Crystals of two elements: net spin moments per atom

The net spin moments per atom listed here for 7 crystals of two elements are calculated values (HSE06, the unnamed code). Before the property calculations, each structure was relaxed with r2SCAN. The mean atomic mass is not a calculated result but follows from the formula.

```
crystal           net moment per atom (μB)  mean atomic mass (u)
CrTe (NiAs type)                      2.00                 89.80
MoP2 (Pa-3)                           0.77                 52.63
VAu (P4/nmm)                          0.59                123.96
InNi3 (P6_3/mmc)                      0.40                 72.72
VO2 (Pnma)                            0.33                 27.65
Cu4O3 (I4_1/amd)                      0.29                 43.17
MnB2 (P6/mmm)                         0.00                 25.52
```

A larger net spin moment per atom generally goes with a higher mean atomic mass here, though not in every case. An exception: CrTe has a larger net spin moment per atom than VAu (2.00 μB against 0.59 μB), yet its mean atomic mass is lower (89.80 u against 123.96 u). The net spin moment per atom is largest for CrTe (2.00 μB) and smallest for MnB2 (0.00 μB).